Calculated effective electron masses for crystals that contain indium

The table below lists the effective electron masses of 20 crystals that contain indium, calculated with PBE in CP2K 2026.2. All calculations start from structures that had already been relaxed with PBEsol. The column for the mean atomic mass is taken from the formula rather than from the calculations.

```
crystal             electron mass (mₑ)  mean atomic mass (u)
CaInTlN2 (Cm)                    0.070                 77.46
Ga3InTl2P6 (P-4m2)               0.038                 76.55
GaInN2 (Cm)                      0.070                 53.14
Y6ScInN8 (P2/m)                  0.223                 50.33
ScIn3O6 (R32)                    0.270                 48.54
Ga3InN4 (Amm2)                   0.104                 47.50
Zn2AlIn3O8 (R-3m)                0.221                 45.01
InAlN2 (Cm)                      0.175                 42.45
AlGaInN3 (Cm)                    0.163                 42.26
AlGaInN3 (Cc)                    0.189                 42.26
YAl3In2N6 (P3m1)                 0.433                 40.29
Sc3Ga4InN8 (P1)                  0.252                 40.04
Al3GaIn2N6 (P1)                  0.223                 38.70
AlInO3 (Cm)                      0.268                 37.96
AlInO3 (R-3c)                    0.282                 37.96
AlGa2InO6 (Cm)                   0.258                 37.72
YAl2InO6 (R3)                    0.381                 35.37
Sc5InN6 (Cmmm)                   0.260                 35.30
MgAlInO4 (R3m)                   0.311                 32.87
Sc2AlInO6 (R3)                   0.478                 32.77
```

As a rule, the effective electron mass goes down as the mean atomic mass goes up, though not in every case. YAl3In2N6 and Sc5InN6 go against this: YAl3In2N6 has a mean atomic mass of 40.29 u and Sc5InN6 one of 35.30 u, but the effective electron mass is 0.433 mₑ for YAl3In2N6 and 0.260 mₑ for Sc5InN6, so that of YAl3In2N6 is larger. Likewise, ScIn3O6 does not follow the pattern relative to Al3GaIn2N6. Its mean atomic mass is higher (48.54 u, compared with 38.70 u for Al3GaIn2N6), and yet its effective electron mass of 0.270 mₑ is larger than the value of 0.223 mₑ for Al3GaIn2N6. The effective electron mass ranges from 0.038 mₑ for Ga3InTl2P6 up to 0.478 mₑ for Sc2AlInO6.